The table below lists the lattice parameter b, mean nearest-neighbour distance and formation energy of 14 crystals of space group Pm that contain sulfur, calculated with LDA in CP2K.

| crystal | b (Å) | mean nearest-neighbour distance (Å) | formation energy (eV/atom) |
|---|---|---|---|
| Cd4Te2SeS | 4.371 | 2.611 | -0.448 |
| Pb6Te2Se3S | 4.306 | 3.000 | -0.470 |
| Mg4Te2SeS | 4.304 | 2.560 | -1.034 |
| Cd4TeSeS2 | 4.259 | 2.560 | -0.543 |
| InBi2SbTe4S2 | 4.153 | 2.858 | -0.292 |
| Sn2Sb4Te5S3 | 4.146 | 2.824 | -0.192 |
| In4TeSeS2 | 4.084 | 2.588 | -0.490 |
| Sb4Te2Se3S | 4.077 | 2.807 | -0.180 |
| Ge6Te2Se3S | 3.950 | 2.658 | -0.176 |
| Ga4TeSeS2 | 3.787 | 2.363 | -0.492 |
| Al4TeSeS2 | 3.765 | 2.347 | -0.672 |
| Mo4Te7S | 3.463 | 2.627 | -0.303 |
| Mo2TeSe2S | 3.291 | 2.503 | -0.645 |
| Mo4Se3S5 | 3.179 | 2.415 | -0.946 |

Mean nearest-neighbour distance and formation energy tend to rise together here, with some exceptions. One exception: Pb6Te2Se3S has the larger mean nearest-neighbour distance (3.000 Å against 2.658 Å for Ge6Te2Se3S), yet its formation energy (-0.470 eV/atom) is lower than that of Ge6Te2Se3S (-0.176 eV/atom).